**Results for crystals of two elements: longitudinal speed of sound, Young's modulus, mean nearest-neighbour distance and density of states near the Fermi level**

For 8 crystals of two elements, the table lists longitudinal speed of sound, Young's modulus, mean nearest-neighbour distance and density of states near the Fermi level. These are calculated values, obtained with r2SCAN+rVV10 in VASP.

```
crystal             longitudinal speed of sound (km/s)  Young's modulus (GPa)  mean nearest-neighbour distance (Å)  DOS within 0.2 eV of the Fermi level (states/eV per atom)
YBi (rock salt)                                    3.7                  92.62                                 3.15                                                      0.116
ZrIn3 (Cu3Au type)                                 3.7                  59.77                                 3.15                                                      0.526
MgAg (CsCl type)                                   4.4                  88.05                                 2.85                                                      0.266
MnPt3 (Cu3Au type)                                 4.6                 266.10                                 2.76                                                      0.702
GaNi3 (Cu3Au type)                                 5.9                 239.20                                 2.50                                                      0.598
Ru3Mo (Cu3Au type)                                 6.9                 446.40                                 2.70                                                      0.868
AlRu (CsCl type)                                   7.0                 308.24                                 2.58                                                      0.753
TiO (Pm-3m)                                        7.6                  96.44                                 2.03                                                      0.819
```

Broadly, the larger the mean nearest-neighbour distance, the lower the longitudinal speed of sound, though the rule is not strict. Take Ru3Mo and GaNi3, which do not fit: the mean nearest-neighbour distance of Ru3Mo is larger (2.70 Å, against 2.50 Å for GaNi3), whilst its longitudinal speed of sound is higher (6.9 km/s, against 5.9 km/s).